Table of shear modulus, Poisson's ratio and effective electron mass for crystals that contain cadmium

For 7 crystals that contain cadmium we computed the shear modulus, Poisson's ratio and effective electron mass with rev-vdW-DF2 in VASP, and the results are collected in the table.

\begin{tabular}{lrrrr}
\hline
crystal & structure & shear modulus (GPa) & Poisson's ratio & electron mass (mₑ) \\
\hline
CdPbCl4 & P2/m & 9.0 & 0.301 & 0.7 \\
CdPbBr4 & P2/m & 8.2 & 0.296 & 0.7 \\
Mg2CdSnO4 & Pm & 38.4 & 0.329 & 0.6 \\
CdCl2 & R-3m & 10.7 & 0.295 & 0.4 \\
CdH2O2 & P-3m1 & 24.0 & 0.287 & 0.3 \\
Cd3H4O5 & P-3m1 & 19.1 & 0.336 & 0.2 \\
MgCdO2 & P4/nmm & 65.3 & 0.300 & 0.2 \\
\hline
\end{tabular}

Most crystals with a higher shear modulus show a smaller effective electron mass, but this holds as a tendency rather than a rule. An example that breaks the trend is Mg2CdSnO4, which has a higher shear modulus than Cd3H4O5 (38.4 GPa and 19.1 GPa) but an effective electron mass that is larger (0.6 mₑ and 0.2 mₑ). Averaged over the 4 crystals that contain oxygen, the effective electron mass is 0.3 mₑ. For the remaining crystals the average is 0.6 mₑ.